This record gives calculated formation energies for 8 crystals of space group P-3m1. The calculations were run in CP2K with PBE. The mean atomic mass listed was obtained from the formula of each crystal.

```
crystal       formation energy (eV/atom)  mean atomic mass (u)
Zr2HfS6                            -1.33                 61.48
ZrHfNbN3                           -1.55                 67.44
ZrHfN2                             -1.84                 74.43
BaSr2MgSn2O8                       -2.13                 50.16
Rb3Ta2NbO9                         -2.55                 57.01
Li3Ta2NbO9                         -2.58                 41.31
Na3Ta2NbO9                         -2.64                 44.52
K3Ta2NbO9                          -2.66                 47.74
```

As a rule, where the formation energy was higher, the mean atomic mass was higher too. Against the tendency, Zr2HfS6 shows a higher formation energy than ZrHfN2 (-1.33 eV/atom vs. -1.84 eV/atom), while its mean atomic mass is lower (61.48 u vs. 74.43 u). Rb3Ta2NbO9 and Li3Ta2NbO9 had nearly the same formation energy (-2.55 eV/atom and -2.58 eV/atom) but clearly different mean atomic mass: 57.01 u against 41.31 u. The upper end of the formation energy range was -1.33 eV/atom, for Zr2HfS6. The lower end was -2.66 eV/atom, for K3Ta2NbO9.